# Results for crystals that contain oxygen: volume per atom, formation energy and band gap

For 11 crystals that contain oxygen, the table gives the volume per atom, formation energy and band gap calculated with TM in VASP. Unlike the other columns, the mean atomic mass comes directly from the formula.

| crystal | volume per atom (Å³) | formation energy (eV/atom) | mean atomic mass (u) | band gap (eV) |
|---|---|---|---|---|
| IrO2 (rutile) | 10.8 | -0.8172 | 74.74 | 0.0 |
| SrPt2O6 (P-31m) | 14.1 | -1.0637 | 63.75 | 0.0 |
| SrCu2O2 (I4_1/amd) | 14.3 | -1.3715 | 49.34 | 1.7 |
| ScSiO (R-3m) | 14.6 | -2.1513 | 29.68 | 0.3 |
| SrMnWO6 (P312) | 13.4 | -2.3443 | 46.93 | 2.1 |
| MgWO4 (P2/c) | 11.0 | -2.4767 | 45.36 | 3.3 |
| Sr4WMoO8 (Cmmm) | 14.3 | -2.5828 | 54.16 | 0.0 |
| MgVO3 (Cmcm) | 14.0 | -2.5881 | 24.65 | 1.6 |
| SrO (rock salt) | 17.3 | -2.8344 | 51.81 | 3.1 |
| Al3GaO6 (R3) | 8.8 | -2.8537 | 24.67 | 4.9 |
| Al2O3 (R-3c) | 8.5 | -3.1531 | 20.39 | 6.3 |

With -0.8172 eV/atom, IrO2 has the highest formation energy listed, while Al2O3 has the lowest at -3.1531 eV/atom. The table shows a tendency for a higher formation energy to go along with a smaller band gap. Compared with Sr4WMoO8, SrCu2O2 has the higher formation energy (-1.3715 eV/atom against -2.5828 eV/atom), yet its band gap, at 1.7 eV against 0.0 eV, is larger.